The table below lists the change in volume per atom and distance to the site's neighbours of 15 point defects in crystals that contain indium, all calculated with PET-OMat-S in UPET.

| crystal | crystal structure | defect | change in volume (%) | mean distance to neighbours (Å) |
|---|---|---|---|---|
| GaInAs2 | P-4m2 | Si-doped, cell of 32 atoms | -0.126 | 2.4387 |
| AlGa4InAs6 | Cm | Si-doped, cell of 36 atoms | -0.236 | 2.4415 |
| InSe | rock salt | Al-doped, cell of 32 atoms | -0.811 | 2.6863 |
| AlIn2Sb2As | P3m1 | Pb-doped, +2% biaxial strain in the (0001) plane, cell of 24 atoms | 0.826 | 2.8896 |
| Ga3InN4 | P3m1 | Si-doped, cell of 32 atoms | -1.479 | 1.8187 |
| AlGaIn3Sb5 | Cm | Pb-doped, cell of 30 atoms | 1.238 | 2.9833 |
| In2Ge2O7 | C2/m | Si-doped, cell of 33 atoms | -5.072 | 1.8340 |
| Ga3InAs4 | Amm2 | Al-doped, cell of 32 atoms | -0.136 | 2.4985 |
| In7Au4Sn | P-43m | Hg-doped, cell of 24 atoms | 0.788 | 2.9541 |
| Ga2InAs2P | Imm2 | 25% S | 0.627 | 2.5664 |
| GaInP2 | R3m | Cd-doped, cell of 28 atoms | -0.041 | 2.5350 |
| AlInP2 | P3m1 | Pb-doped, cell of 36 atoms | 2.204 | 2.7101 |
| CuInS2 | I-42d | W-doped, cell of 40 atoms | -0.767 | 2.3248 |
| Zr3AlIn2 | P4/mmm | Tl-doped, cell of 24 atoms | 1.419 | 3.0674 |
| InCuAgPt | Pmmm | 25% Au | 1.370 | 2.8956 |

There is a general trend in the table for the change in volume per atom to be larger where the distance to the site's neighbours is larger. The trend does not hold for Al-doped InSe and Si-doped GaInAs2. Al-doped InSe has a larger distance to the site's neighbours than Si-doped GaInAs2 (2.6863 Å and 2.4387 Å). Its change in volume per atom of -0.811 % is still smaller than the -0.126 % of Si-doped GaInAs2. Si-doped Ga3InN4 and Si-doped In2Ge2O7 have nearly the same distance to the site's neighbours (1.8187 Å and 1.8340 Å), but their changes in volume per atom clearly differ: -1.479 % against -5.072 %. Of the crystals in the table, 5 contain aluminium. Their mean change in volume per atom is 1.090 %, while the rest average -0.565 %.